We calculated the maximum atomic spin moment and density of states near the Fermi level of 9 point defects in crystals that contain iridium with PBE as implemented in Quantum ESPRESSO 7.5, and the values are collected in the table.

```
crystal    crystal structure                        defect  max. spin moment of an atom (μB)  DOS within 0.4 eV of the Fermi level (states/eV per atom)
Pd2Ir              CdI2 type    Co-doped, cell of 27 atoms                               2.1                                                        1.5
Co8Ni3Ir3               P3m1                      12.5% Fe                               2.7                                                        1.2
CoIr                  P4/nmm                        25% Mn                               2.9                                                        1.2
MnIr                  P4/mmm    Co-doped, cell of 32 atoms                               2.5                                                        1.1
Mn2FeIr              Heusler  Ir vacancy, cell of 31 atoms                               3.0                                                        1.1
Ir                       fcc    Fe-doped, cell of 27 atoms                               2.5                                                        1.0
Mn3Al3Ir2              P-6m2                      16.7% Zn                               3.4                                                        0.5
Ir2P            antifluorite    Mn-doped, cell of 24 atoms                               2.9                                                        0.3
Pt3IrSi4                  Pm    Mn-doped, cell of 32 atoms                               1.1                                                        0.2
```

The maximum atomic spin moment ranged from 1.1 μB for Mn-doped Pt3IrSi4 to 3.4 μB for Mn3Al3Ir2 with 16.7% Zn. The density of states near the Fermi level and the maximum atomic spin moment did not show any consistent trend with respect to each other in this set. Averaged over the 3 crystals that contain manganese, the maximum atomic spin moment was 3.0 μB, whereas the average over the rest was 2.4 μB.